The values below are calculated with MACE-MPA-0 in MACE and cover the density and mean nearest-neighbour distance of 15 crystals of space group I4/mmm. Unlike the other columns, the mean atomic mass comes directly from the formula rather than from the calculations.

| crystal | density (g/cm³) | mean atomic mass (u) | mean nearest-neighbour distance (Å) |
|---|---|---|---|
| SrC2 | 3.27 | 37.2 | 1.76 |
| Sr2CuCl2O2 | 4.40 | 48.8 | 2.44 |
| RbFe2As2 | 5.58 | 69.4 | 2.56 |
| Ba3Zr2O7 | 5.85 | 58.9 | 2.29 |
| Zr3GeO8 | 5.99 | 39.5 | 2.16 |
| NbSb5O6 | 6.59 | 66.5 | 2.23 |
| La2ZnO4 | 6.88 | 58.2 | 2.15 |
| Ti2Pd | 7.00 | 67.4 | 2.75 |
| Mn2Ga | 8.23 | 59.9 | 2.45 |
| CsW2P2 | 8.35 | 112.5 | 2.72 |
| LuC2 | 8.70 | 66.3 | 1.66 |
| LuNi2Ge2 | 9.20 | 87.5 | 2.50 |
| RuMo4 | 10.28 | 97.0 | 2.71 |
| TiPd7 | 10.76 | 99.1 | 2.75 |
| ZnIr2B2 | 13.87 | 94.3 | 2.23 |

A higher mean atomic mass largely goes together with a larger mean nearest-neighbour distance, though not for every pair of crystals. LuC2 departs from this trend: its mean atomic mass is higher than that of Sr2CuCl2O2 (66.3 u against 48.8 u), yet its mean nearest-neighbour distance is smaller (1.66 Å against 2.44 Å). ZnIr2B2 also departs from the trend. It has the higher mean atomic mass (94.3 u against 59.9 u for Mn2Ga), yet its mean nearest-neighbour distance is smaller (2.23 Å against 2.45 Å). Close agreement in mean atomic mass, 66.5 u for NbSb5O6 and 66.3 u for LuC2, comes with a clear difference in mean nearest-neighbour distance, 2.23 Å and 1.66 Å.